Density of states near the Fermi level and work function in a set of films that contain tungsten

I calculated the density of states near the Fermi level and work function of 8 films that contain tungsten with r2SCAN in the unnamed plane-wave code and list the results in the table below. The geometries come from an earlier relaxation with PBEsol, not from the method used for the properties.

```
crystal           crystal structure                    film  DOS within 0.2 eV of the Fermi level (states/eV per atom)  work function (eV)
WMo4C5(010)                    Amm2                  21.7 Å                                                        0.3                 4.2
TiTaWC3(11-20)                 P3m1                   9.2 Å                                                        0.3                 4.0
TaNb2WO8(010)                  Cmm2                  10.5 Å                                                        0.4                 4.1
Zr3W2MoC6(11-20)                  –  9 Å, Mo at the surface                                                        0.5                 3.7
WMo3C4(100)                    Imm2                   4.3 Å                                                        0.6                 4.3
WMo2(010)                      C2/m                   8.9 Å                                                        0.8                 4.8
Ti2Ta5W5Mo3(100)                  –  8 Å, Ti at the surface                                                        0.9                 3.7
Ta3Nb2W5(100)                     –  8 Å, Nb at the surface                                                        1.0                 3.9
```

Among the crystals, 4 contain tantalum. Their mean work function is 3.9 eV, compared with 4.2 eV for the others. In these data, knowing the density of states near the Fermi level of a crystal says little about its work function.